Exercise: comparing ionisation energy, minimum direct gap and electron affinity across films with (110) faces

For this exercise, 14 films with (110) faces were calculated with HSE06 in VASP, and the table gives their ionisation energy, minimum direct gap and electron affinity.

```
crystal,crystal structure,film,ionisation energy (eV),minimum direct gap (eV),electron affinity (eV)
Sr2ZnAsP(110),Cmc2_1,12.2 Å,2.983,1.26,1.719
CdSn4Se5(110),I4/m,13.2 Å,4.491,1.17,3.553
Mg2V2O7(110),C2/m,15.1 Å,8.559,4.50,4.152
MgHgTe2(110),I-42d,13.7 Å,5.826,2.02,3.809
Cd2SeS(110),I-42d,4.2 Å,6.443,2.95,3.491
HgZnTe2(110),I-42d,13.4 Å,5.485,1.60,3.886
MgZnTe2(110),I-42d,20.0 Å,6.011,2.84,3.174
AlInP2(110),I-42d,4.0 Å,6.240,2.94,3.439
ScTaO4(110),P2/c,11.0 Å,7.482,4.88,2.602
TaNO(110),P2_1/c,7.0 Å,6.044,3.07,3.123
YTaO4(110),C2/c,4.7 Å,7.380,5.80,1.582
ZrO2(110),P2_1/c,3.6 Å,7.508,5.44,2.080
Ba3ZnN2O(110),P4/mmm,14.4 Å,2.829,1.28,1.545
Mg3BN3(110),P4/mmm,8.7 Å,4.377,2.01,2.771
```

Of the crystals in the table, Mg2V2O7(110) has the highest ionisation energy, 8.559 eV, and Ba3ZnN2O(110) the lowest, 2.829 eV. As a rule, the ionisation energy and the minimum direct gap rise together here, although the rule need not hold for every pair.

Not every pair follows this. Although Mg2V2O7(110) has a higher ionisation energy than YTaO4(110) (8.559 eV against 7.380 eV), its minimum direct gap is smaller (4.50 eV against 5.80 eV). The 4 crystals that contain zinc have a mean ionisation energy of 4.327 eV. The others have a mean of 6.435 eV.